# Crystals that contain oxygen: mean nearest-neighbour distance and static permittivity

Listed here are 14 crystals that contain oxygen together with their mean nearest-neighbour distance and static permittivity. The values were computed with r2SCAN in the unnamed plane-wave code.

```json
[
  {"crystal": "RbBe2BO3F2 (R32)", "mean nearest-neighbour distance (Å)": 1.6024, "static relative permittivity": 4.8},
  {"crystal": "LiAlO2 (I-42d)", "mean nearest-neighbour distance (Å)": 1.8219, "static relative permittivity": 5.8},
  {"crystal": "Li2PNO2 (Cmc2_1)", "mean nearest-neighbour distance (Å)": 1.6960, "static relative permittivity": 6.3},
  {"crystal": "TiGe3N4O2 (P1)", "mean nearest-neighbour distance (Å)": 1.7911, "static relative permittivity": 8.0},
  {"crystal": "Al2O3 (R-3c)", "mean nearest-neighbour distance (Å)": 1.8559, "static relative permittivity": 9.9},
  {"crystal": "GeSn3O8 (Immm)", "mean nearest-neighbour distance (Å)": 1.9616, "static relative permittivity": 12.5},
  {"crystal": "Mg5Zn2O7 (C2/m)", "mean nearest-neighbour distance (Å)": 2.0944, "static relative permittivity": 12.7},
  {"crystal": "YVO4 (I4_1/a)", "mean nearest-neighbour distance (Å)": 1.8272, "static relative permittivity": 15.6},
  {"crystal": "Y2O3 (P-3m1)", "mean nearest-neighbour distance (Å)": 2.2702, "static relative permittivity": 18.8},
  {"crystal": "ThHf2O6 (P-31m)", "mean nearest-neighbour distance (Å)": 2.1150, "static relative permittivity": 22.6},
  {"crystal": "ZrTiN2O (I4mm)", "mean nearest-neighbour distance (Å)": 1.9314, "static relative permittivity": 23.7},
  {"crystal": "Ca4Bi2O (I4/mmm)", "mean nearest-neighbour distance (Å)": 2.7110, "static relative permittivity": 33.2},
  {"crystal": "SrHfO3 (R-3c)", "mean nearest-neighbour distance (Å)": 2.1696, "static relative permittivity": 49.9},
  {"crystal": "Ba3CaNb2O9 (P-3m1)", "mean nearest-neighbour distance (Å)": 2.1788, "static relative permittivity": 79.6}
]
```

As a tendency, the crystals whose static permittivity is higher also show a larger mean nearest-neighbour distance. An exception is found in YVO4 and GeSn3O8: the static permittivity of YVO4 is higher (15.6 against 12.5), but its mean nearest-neighbour distance of 1.8272 Å is smaller than the 1.9616 Å of GeSn3O8. The largest mean nearest-neighbour distance in the table is that of Ca4Bi2O, at 2.7110 Å, and the smallest is that of RbBe2BO3F2, at 1.6024 Å.